Comparison of surface energy relative to the bulk and H2 and ionisation energy across films with (001) faces that contain germanium

For 7 films with (001) faces that contain germanium, the surface energy relative to the bulk and H2 and ionisation energy were calculated with PBE, using VASP, and the results are collected in the following table.

```
crystal       crystal structure              film  surface energy against bulk and H2 (J/m²)  ionisation energy (eV)
Ge(001)                 diamond   5.8 Å, H-capped                                      0.555                   5.130
SiGe(001)                  Pmma  11.2 Å, H-capped                                      0.629                   4.819
SiGe2Sn(001)               C2/m   7.1 Å, H-capped                                      0.466                   4.707
Si3Ge(001)                 C2/m  20.0 Å, H-capped                                      0.470                   4.610
SiGe4(001)                 C2/m  16.5 Å, H-capped                                      0.491                   4.594
Si2Ge(001)                 C2/m  13.5 Å, H-capped                                      0.336                   4.471
SiGe2(001)                 Cmcm   9.9 Å, H-capped                                      0.214                   4.431
```

At one end of the range lies Ge(001), whose ionisation energy of 5.130 eV is the highest in the table. At the other end lies SiGe2(001), with 4.431 eV. A tendency can be seen in the table: where the ionisation energy is higher, the surface energy relative to the bulk and H2 is usually higher too. If SiGe2Sn(001) is compared with SiGe4(001), the tendency is seen to be reversed. The ionisation energy of SiGe2Sn(001) (4.707 eV) is higher than that of SiGe4(001) (4.594 eV), whereas its surface energy relative to the bulk and H2 (0.466 J/m²) is lower than that of SiGe4(001) (0.491 J/m²).